**Films with (11-20) faces: electron affinity, band gap and ionisation energy**

This brief covers 8 films with (11-20) faces. The electron affinity, band gap and ionisation energy in the table come from my HSE06 calculations in VASP. All calculations start from structures relaxed with PBEsol.

```
crystal           crystal structure                     film  electron affinity (eV)  band gap (eV)  ionisation energy (eV)
AlInO3(11-20)                   R3c                   10.3 Å                     4.3            3.4                     7.7
MgCdSe2(11-20)                  R3m                    8.5 Å                     3.7            2.9                     6.6
CdSe(11-20)                wurtzite                    8.6 Å                     3.9            2.5                     6.4
HgZnTe2(11-20)                  R3m                    4.4 Å                     3.2            2.5                     5.7
SiGe(11-20)                wurtzite          7.8 Å, H-capped                     2.8            2.4                     5.2
AlGaInP3(11-20)                P3m1                    7.9 Å                     3.9            2.0                     5.9
Al2AsP(11-20)                  P3m1                    5.9 Å                     4.3            1.8                     6.0
Hg2Pb3Te5(11-20)                  –  11 Å, Hg at the surface                     4.5            0.7                     5.1
```

AlInO3(11-20) has the highest ionisation energy here (7.7 eV), while Hg2Pb3Te5(11-20) has the lowest (5.1 eV). The band gap and the ionisation energy tend to rise together in this table. I note an exception in HgZnTe2(11-20) and Al2AsP(11-20). The band gap is 2.5 eV for HgZnTe2(11-20) and 1.8 eV for Al2AsP(11-20), and the ionisation energy is 5.7 eV and 6.0 eV, so the ionisation energy of HgZnTe2(11-20) is lower.